### Results for crystals of space group C2/m: volume per atom and density

For 8 crystals of space group C2/m, the volume per atom and density were calculated with PBEsol, using VASP, and are collected in the table below. The mean atomic mass is not a result of the calculations. It follows directly from the chemical formula.

| crystal | volume per atom (Å³) | mean atomic mass (u) | density (g/cm³) |
|---|---|---|---|
| Mo2H | 11.0 | 64.3 | 9.7 |
| Cu | 11.4 | 63.5 | 9.3 |
| In2Ge2O7 | 13.0 | 44.3 | 5.7 |
| Ni3Sn4 | 17.5 | 93.0 | 8.8 |
| NbSb2 | 22.2 | 112.1 | 8.4 |
| Mg | 22.7 | 24.3 | 1.8 |
| SrY2Bi2 | 34.8 | 136.7 | 6.5 |
| Na | 36.4 | 23.0 | 1.1 |

The volume per atom ranges from 11.0 Å³ for Mo2H to 36.4 Å³ for Na. Crystals with a larger volume per atom tend to have a lower density, though not without exception. Compare NbSb2 with In2Ge2O7: the volume per atom is larger for NbSb2 (22.2 Å³) than for In2Ge2O7 (13.0 Å³), while the density of NbSb2 (8.4 g/cm³) is higher than that of In2Ge2O7 (5.7 g/cm³). This is an exception to the tendency. With a mean atomic mass of 112.1 u, the atoms of NbSb2 are heavier than those of In2Ge2O7 at 44.3 u. This is why NbSb2 is the denser of the two even though each of its atoms has more room.